Band gap, lattice parameter a and density for a set of crystals with the zinc-blende structure

For 7 crystals with the zinc-blende structure, band gap, lattice parameter a and density were calculated with VASP 6.6.1 at the MS2 level, and the results are collected below. Unlike the other columns, the mean atomic mass comes from the formula and not from the calculations.

```json
[
  {"crystal": "AlP", "mean atomic mass (u)": 28.98, "band gap (eV)": 1.985, "a (Å)": 5.4673, "density (g/cm³)": 2.4},
  {"crystal": "GaP", "mean atomic mass (u)": 50.35, "band gap (eV)": 1.884, "a (Å)": 5.4434, "density (g/cm³)": 4.1},
  {"crystal": "BP", "mean atomic mass (u)": 20.89, "band gap (eV)": 1.687, "a (Å)": 4.5214, "density (g/cm³)": 3.0},
  {"crystal": "InP", "mean atomic mass (u)": 72.90, "band gap (eV)": 1.003, "a (Å)": 5.9044, "density (g/cm³)": 4.7},
  {"crystal": "ZrC", "mean atomic mass (u)": 51.62, "band gap (eV)": 0.614, "a (Å)": 5.0745, "density (g/cm³)": 5.2},
  {"crystal": "TiC", "mean atomic mass (u)": 29.94, "band gap (eV)": 0.576, "a (Å)": 4.7189, "density (g/cm³)": 3.8},
  {"crystal": "InSb", "mean atomic mass (u)": 118.29, "band gap (eV)": 0.000, "a (Å)": 6.5236, "density (g/cm³)": 5.7}
]
```

At 1.985 eV, the band gap of AlP is the largest in the set, while InSb comes lowest with 0.000 eV. Looking across the table, density tends to fall as band gap rises, although the trend is not strict. Against this trend, InP has a larger band gap than TiC (1.003 eV and 0.576 eV), but its density of 4.7 g/cm³ is higher than the 3.8 g/cm³ of TiC. With one element moving down its group, the band gap changes without a single direction: BP 1.687 eV, AlP 1.985 eV, GaP 1.884 eV, InP 1.003 eV.